The table lists the band gap, ionisation energy and electron affinity of 12 films with (11-20) faces. All values were calculated with AM05 in SIESTA. All structures had been relaxed with r2SCAN before these calculations.

| crystal | crystal structure | film | band gap (eV) | ionisation energy (eV) | electron affinity (eV) |
|---|---|---|---|---|---|
| WO3(11-20) | P6/mmm | 8.7 Å | 0.584 | 6.735 | 6.151 |
| Cd4TeS3(11-20) | R-3m | 7.8 Å | 0.372 | 4.983 | 4.611 |
| MnZn4Se5(11-20) | R3m | 6.1 Å | 0.670 | 4.989 | 4.319 |
| Al4GaAsP4(11-20) | R3m | 7.8 Å | 1.282 | 5.361 | 4.079 |
| CdSnPbTe3(11-20) | P3m1 | 8.8 Å | 0.610 | 4.576 | 3.966 |
| Zn2Cd3Se2S3(11-20) | R3m | 8.1 Å | 1.953 | 5.874 | 3.921 |
| Ti2Pt2SiGe(11-20) | R3m | 10.4 Å | 0.151 | 3.883 | 3.732 |
| LiNbO3(11-20) | R3c | 10.3 Å | 3.109 | 6.769 | 3.660 |
| Cd5SeS4(11-20) | R3m | 4.2 Å | 2.388 | 5.817 | 3.429 |
| CdPbTeS(11-20) | R3m | 4.2 Å | 1.763 | 5.043 | 3.281 |
| Ca2PI(11-20) | R-3m | 8.6 Å | 1.685 | 3.371 | 1.686 |
| LaLuO3(11-20) | P3m1 | 5.6 Å | 3.010 | 3.703 | 0.693 |

Where the electron affinity is larger, the band gap is usually smaller. MnZn4Se5(11-20) and Ti2Pt2SiGe(11-20) run the other way. The electron affinity of MnZn4Se5(11-20), at 4.319 eV, is larger than the 3.732 eV of Ti2Pt2SiGe(11-20), yet the band gap of MnZn4Se5(11-20) is larger, at 0.670 eV against 0.151 eV.

Another exception is LiNbO3(11-20) compared with Ca2PI(11-20). Its electron affinity is larger, 3.660 eV against 1.686 eV. Its band gap, at 3.109 eV, is nonetheless larger than that of Ca2PI(11-20), at 1.685 eV. The range of electron affinity runs from 0.693 eV for LaLuO3(11-20) up to 6.151 eV for WO3(11-20).